Crystals that contain lithium and their calculated band gaps

The table lists the band gaps of 10 crystals that contain lithium, calculated with PBEsol in SIESTA 5.4.2. The calculations used structures previously relaxed with r2SCAN. The mean atomic mass follows from the formula alone and was not calculated.

```
crystal            band gap (eV)  mean atomic mass (u)
Li3PO4 (Pnma)                5.9                  14.5
Li4AlGa3O8 (P1)              3.7                  24.5
Li2AlRh (F-43m)              0.0                  35.9
LiTaO3 (Pnma)                2.6                  47.2
NaLi3Ta4O12 (R32)            3.0                  48.0
LiTaN2 (R-3m)                1.3                  54.0
Li3MgCd4 (P-4m2)             0.0                  61.8
LiY3Mg3Ag2 (Amm2)            0.0                  62.5
NaLiNb2Se6 (Amm2)            0.7                  69.0
LiLaCdSb2 (Pmmm)             0.0                 100.4
```

A higher mean atomic mass generally goes with a smaller band gap in this set. LiTaN2 and Li2AlRh run counter to this trend. The mean atomic mass is 54.0 u for LiTaN2 and 35.9 u for Li2AlRh, whereas the band gap is 1.3 eV and 0.0 eV, so that the band gap of LiTaN2 is larger despite its higher mean atomic mass. The mean band gap is 3.8 eV among the 4 crystals that contain oxygen and 0.3 eV among the remainder.